### Computed lattice parameter a and effective electron mass of selected crystals of space group I-42m that contain selenium

The table below lists the lattice parameter a and effective electron mass of 18 crystals of space group I-42m that contain selenium. All values were calculated with PBE in VASP.

| crystal | a (Å) | electron mass (mₑ) |
|---|---|---|
| GaInTl2Se4 | 8.25 | 0.39 |
| Rb3TaSe4 | 7.39 | 0.99 |
| Rb3NbSe4 | 7.38 | 1.13 |
| Rb3VSe4 | 7.30 | 1.70 |
| BaLi2SnSe4 | 7.16 | 0.46 |
| Y2ZnSe4 | 6.83 | 0.73 |
| Zr3HfSe8 | 6.58 | 0.21 |
| Mg4TeSe2S | 6.06 | 0.20 |
| Ca2GaCuSe4 | 6.06 | 0.19 |
| Sc2ZnSe4 | 5.98 | 0.66 |
| Li3PSe4 | 5.96 | 1.08 |
| Zn2InAgSe4 | 5.93 | 0.05 |
| ZnIn2Se4 | 5.87 | 0.11 |
| LiZn2InSe4 | 5.84 | 0.14 |
| Zn4TeSe2S | 5.78 | 0.10 |
| MgGa2Se4 | 5.55 | 0.14 |
| ZnGa2Se4 | 5.53 | 0.12 |
| ZnAl2Se4 | 5.49 | 0.18 |

Crystals with a larger effective electron mass mostly have a larger lattice parameter a as well, though this is a tendency and not a strict rule. The trend does not hold for ZnAl2Se4 and Zn2InAgSe4. The effective electron mass is 0.18 mₑ for ZnAl2Se4 and 0.05 mₑ for Zn2InAgSe4, while the lattice parameter a is 5.49 Å and 5.93 Å respectively, so the lattice parameter a of ZnAl2Se4 is smaller. Li3PSe4 is a further exception. Its effective electron mass is larger than that of GaInTl2Se4 (1.08 mₑ against 0.39 mₑ), yet its lattice parameter a is smaller than that of GaInTl2Se4 (5.96 Å against 8.25 Å). Of all the crystals listed, Rb3VSe4 has the largest effective electron mass, at 1.70 mₑ. The smallest value belongs to Zn2InAgSe4, at 0.05 mₑ. The 3 crystals that contain rubidium have a mean effective electron mass of 1.27 mₑ, compared with 0.32 mₑ for the others.